## Volume per atom and bulk modulus in crystals of space group P3m1

For 13 crystals of space group P3m1, the volume per atom and bulk modulus given below were obtained from PBE calculations performed in VASP. The mean atomic mass follows from the formula alone and was not calculated.

| crystal | volume per atom (Å³) | mean atomic mass (u) | bulk modulus (GPa) |
|---|---|---|---|
| Cd2AsI | 35.99 | 107 | 16 |
| Ga2InSb3 | 32.17 | 103 | 41 |
| GaInAsP | 25.09 | 73 | 58 |
| AlGa2As3 | 23.67 | 65 | 63 |
| ZnHgS2 | 23.44 | 83 | 57 |
| Al2InP3 | 22.59 | 44 | 74 |
| HgSiPN | 17.75 | 68 | 87 |
| InCuAgPd | 17.20 | 98 | 97 |
| MnZnSO | 16.76 | 42 | 84 |
| Al2PN | 15.25 | 25 | 111 |
| Al3NiCu | 14.39 | 41 | 119 |
| Ga3InN4 | 12.81 | 48 | 153 |
| B2PN | 8.85 | 17 | 214 |

- The bulk modulus ranges from 16 GPa for Cd2AsI to 214 GPa for B2PN.
- For the majority of entries, a higher bulk modulus is accompanied by a smaller volume per atom.
- Comparing GaInAsP with ZnHgS2 gives a counterexample. The bulk modulus of GaInAsP (58 GPa) exceeds that of ZnHgS2 (57 GPa), while the volume per atom of GaInAsP (25.09 Å³) is larger than that of ZnHgS2 (23.44 Å³).

PBE typically overestimates volumes slightly relative to measurement and correspondingly underestimates densities. Calculations of this kind do not establish whether all of these crystals can be made, and some of them exist only on paper.